**Calculated density of states near the Fermi level, surface energy and work function of films with (010) faces**

Below are the density of states near the Fermi level, surface energy and work function of 15 films with (010) faces. They were calculated, not measured. The method was PBE, and the program was CP2K.

```
crystal       crystal structure    film  DOS within 0.2 eV of the Fermi level (states/eV per atom)  surface energy (J/m²)  work function (eV)
ZrTiSi2(010)             Pmn2_1  20.3 Å                                                       0.47                   2.44               2.562
V2C(010)                   Pbcn   8.6 Å                                                       0.83                   3.35               3.566
KLaAl8(010)                C2/m   8.9 Å                                                       0.43                   0.79               3.635
Ti3WCN(010)                Imm2   8.6 Å                                                       0.79                   2.00               3.681
HfTiSi2(010)             P2_1/m   7.4 Å                                                       0.58                   1.87               3.842
CoNiSi2(010)             Pmc2_1  11.5 Å                                                       0.49                   2.99               3.972
VSi(010)                   Amm2   6.0 Å                                                       0.70                   2.06               4.042
TiMo4(010)                 Fmmm   4.5 Å                                                       1.29                   2.59               4.154
Ta5NbC6(010)               C2/m  14.3 Å                                                       0.38                   3.40               4.162
CuPtSn2(010)               Pnnm   3.6 Å                                                       0.44                   0.76               4.395
LuRuB4(010)                Pbam   5.7 Å                                                       0.38                   2.96               4.457
NiSb2(010)                 Pnnm  12.8 Å                                                       0.55                   0.76               4.579
WMo(010)                   Cmmm  11.2 Å                                                       0.74                   3.06               4.598
NiAs2(010)                 Pnnm  14.4 Å                                                       0.46                   0.94               4.667
NiPdSi2(010)             Pmn2_1  16.1 Å                                                       0.40                   1.67               4.793
```

No clear tendency links the surface energy to the work function here. Taken together, the 3 crystals that contain carbon average 2.92 J/m² in surface energy. The remaining crystals average 1.91 J/m².